Computed density of states near the Fermi level and volume per atom across crystals that contain iron

This table gathers calculated values of density of states near the Fermi level and volume per atom for 15 crystals that contain iron. The calculations used PBEsol and were run in the unnamed plane-wave code. We list the mean atomic mass for reference. It follows from the formula.

```
crystal,DOS within 0.2 eV of the Fermi level (states/eV per atom),volume per atom (Å³),mean atomic mass (u)
Fe2Si (P-3m1),0.572,10.39,46.6
Fe2Co3Ni3 (Pmmm),0.824,10.60,58.1
SrHfFe2O6 (Imm2),0.527,10.70,47.4
Fe5Co2Ni3 (P2/m),0.949,10.77,57.3
FeNi (C2/m),0.934,10.80,57.3
MnFe2Co (P4/mmm),1.084,10.82,56.4
FeCo3Ge (Cmcm),0.711,11.06,61.1
FeNi2Ge (P4/mmm),0.743,11.17,61.5
FeS (NiAs type),1.047,11.69,44.0
Fe3CoAuPd (Amm2),0.672,12.77,88.3
Fe3Sn (P6_3/mmc),0.642,13.19,71.6
FeIrTeC (Pmn2_1),0.590,14.73,96.9
Cr3FeAs4 (P2/m),0.686,14.86,63.9
NdFeAsO (P4/nmm),1.951,15.43,72.8
In2FeF4 (I4/mmm),0.737,16.35,51.6
```

The density of states near the Fermi level ranges from 0.527 states/eV per atom for SrHfFe2O6 to 1.951 states/eV per atom for NdFeAsO. Here the mean atomic mass and the density of states near the Fermi level appear largely unrelated. The mean atomic mass hardly separates Fe3Sn (71.6 u) from NdFeAsO (72.8 u), whereas the density of states near the Fermi level does (0.642 states/eV per atom versus 1.951 states/eV per atom).